# Table of density and volume per atom for crystals with the fluorite structure

17 crystals with the fluorite structure listed. Their density and volume per atom were calculated with r2SCAN, run in VASP 6.6.1. Mean atomic mass was taken from the chemical formula. No calculation involved.

```
crystal,density (g/cm³),mean atomic mass (u),volume per atom (Å³)
MgH2,1.670,8.8,8.72
CaH2,1.755,14.0,13.28
MgF2,3.509,20.8,9.83
TiF2,4.191,28.6,11.34
SrH2,2.959,29.9,16.77
ZnF2,5.515,34.5,10.38
SrF2,4.284,41.9,16.23
BaH2,3.655,46.4,21.10
LuH2,9.466,59.0,10.35
TiBr2,4.606,69.2,24.96
PbH2,7.867,69.7,14.72
WSi2,7.934,80.0,16.74
HfS2,6.760,80.9,19.87
AgSn2,7.546,115.1,25.33
AuPd2,11.868,136.6,19.11
NiW2,15.135,142.1,15.59
AuSn2,9.516,144.8,25.27
```

Largest value of volume per atom is for AgSn2 (25.33 Å³). Smallest is for MgH2 (8.72 Å³). Crystals with a larger volume per atom mostly have a higher mean atomic mass too. Not without exceptions.

Compare BaH2 and NiW2. BaH2 has the larger volume per atom, 21.10 Å³ against 15.59 Å³. But its mean atomic mass is lower, 46.4 u against 142.1 u. Similar volume per atom, different mean atomic mass: TiBr2 (24.96 Å³, 69.2 u) and AuSn2 (25.27 Å³, 144.8 u). Split the table. The 4 crystals that contain fluorine have a mean volume per atom of 11.95 Å³. The remaining ones have 17.83 Å³. Volume per atom along one group of the periodic table: MgH2 8.72 Å³, CaH2 13.28 Å³, SrH2 16.77 Å³, BaH2 21.10 Å³. Steady rise.